**Crystals with the bcc structure: calculated elastic constant C12 and mean nearest-neighbour distance**

For 11 crystals with the bcc structure, the elastic constant C12 and mean nearest-neighbour distance were calculated with r2SCAN in VASP. The values are collected in the following table.

| crystal | C12 (GPa) | mean nearest-neighbour distance (Å) |
|---|---|---|
| Co | 168.11 | 2.424 |
| Tl | 29.29 | 3.390 |
| Sb | 48.65 | 3.268 |
| Zr | 94.18 | 3.101 |
| Ti | 81.66 | 2.816 |
| Ni | 243.77 | 2.396 |
| Cu | 162.48 | 2.463 |
| As | 62.98 | 2.896 |
| Sr | 10.10 | 4.171 |
| Mo | 164.05 | 2.731 |
| Mg | 39.51 | 3.074 |

The table shows a tendency for the mean nearest-neighbour distance to be smaller in crystals whose elastic constant C12 is higher. Zr and As run against this tendency. Zr has the higher elastic constant C12 of the two (94.18 GPa and 62.98 GPa), while its mean nearest-neighbour distance is larger (3.101 Å and 2.896 Å). The mean nearest-neighbour distance ranges from 2.396 Å for Ni to 4.171 Å for Sr.